Table of band gap and maximum atomic spin moment for crystals that contain chromium

For 12 crystals that contain chromium, the band gap and maximum atomic spin moment were calculated with HSE03 using VASP 6.6.1 and are given below. Relaxation of the crystal structures had been carried out with PBEsol before these calculations. The mean atomic mass follows from the composition and is therefore not a calculated result. It cannot be concluded from these calculations that all of the crystals can be made. Some exist only on paper.

```
crystal	mean atomic mass (u)	band gap (eV)	max. spin moment of an atom (μB)
Ti4Cr3N7 (C2/m)	31.8	0.00	2.740
LiCrO2 (R-3m)	22.7	3.80	2.869
TaNbCr2O8 (Imm2)	42.2	3.02	2.876
TaCrO4 (I4_1md)	49.5	3.42	2.882
MgCr4CoO8 (F-43m)	29.9	3.77	2.904
Cr2CdS4 (spinel)	49.2	1.64	3.044
HfCrAgS4 (P2/m)	66.7	0.96	3.049
Cr2CdSe4 (spinel)	76.0	1.15	3.141
Hf4Cr3N7 (C2/m)	69.1	0.00	3.284
LiCrTe2 (P-3m1)	78.5	0.00	3.388
CrAgTe2 (P-3m1)	103.8	0.00	3.559
CrAuTe2 (P-3m1)	126.0	0.00	3.658
```

A larger band gap is in general accompanied by a lower mean atomic mass. An exception is formed by Cr2CdSe4 and Ti4Cr3N7: Cr2CdSe4 has the larger band gap (1.15 eV against 0.00 eV), yet its mean atomic mass is higher (76.0 u against 31.8 u). Averaged over the 4 crystals that contain oxygen, the band gap is 3.50 eV, compared with 0.47 eV for the rest of the table.